We calculate the minimum direct gaps of 9 crystals of space group P2_1. We use r2SCAN and run the calculations in GPAW. The table below shows the results. The column of mean atomic mass needs no calculation. The formula determines it.

```json
[
  {"crystal": "LiAgGeS3", "minimum direct gap (eV)": 2.1, "mean atomic mass (u)": 47},
  {"crystal": "HfTiO4", "minimum direct gap (eV)": 3.0, "mean atomic mass (u)": 48},
  {"crystal": "Pt2PN3", "minimum direct gap (eV)": 0.6, "mean atomic mass (u)": 77},
  {"crystal": "NaAgGeS3", "minimum direct gap (eV)": 1.9, "mean atomic mass (u)": 50},
  {"crystal": "ZrSiO4", "minimum direct gap (eV)": 3.0, "mean atomic mass (u)": 31},
  {"crystal": "Na2PHO4", "minimum direct gap (eV)": 5.8, "mean atomic mass (u)": 18},
  {"crystal": "SiGeN2O", "minimum direct gap (eV)": 4.5, "mean atomic mass (u)": 29},
  {"crystal": "WMoO6", "minimum direct gap (eV)": 1.7, "mean atomic mass (u)": 47},
  {"crystal": "KAgGeS3", "minimum direct gap (eV)": 2.4, "mean atomic mass (u)": 53}
]
```

The minimum direct gap ranges from 0.6 eV for Pt2PN3 to 5.8 eV for Na2PHO4. The minimum direct gap and the mean atomic mass tend to move in opposite directions. A larger minimum direct gap usually goes with a lower mean atomic mass. WMoO6 has a minimum direct gap of 1.7 eV and a mean atomic mass of 47 u. KAgGeS3 has a larger minimum direct gap, 2.4 eV. Its mean atomic mass, 53 u, is nonetheless higher. This pair goes against the trend. Group the crystals. Those that contain oxygen (5 of them) average 3.6 eV in minimum direct gap. The remaining ones average 1.8 eV. Keep in mind that calculations of this kind cannot tell us whether every crystal here can be made. Some are only known on paper.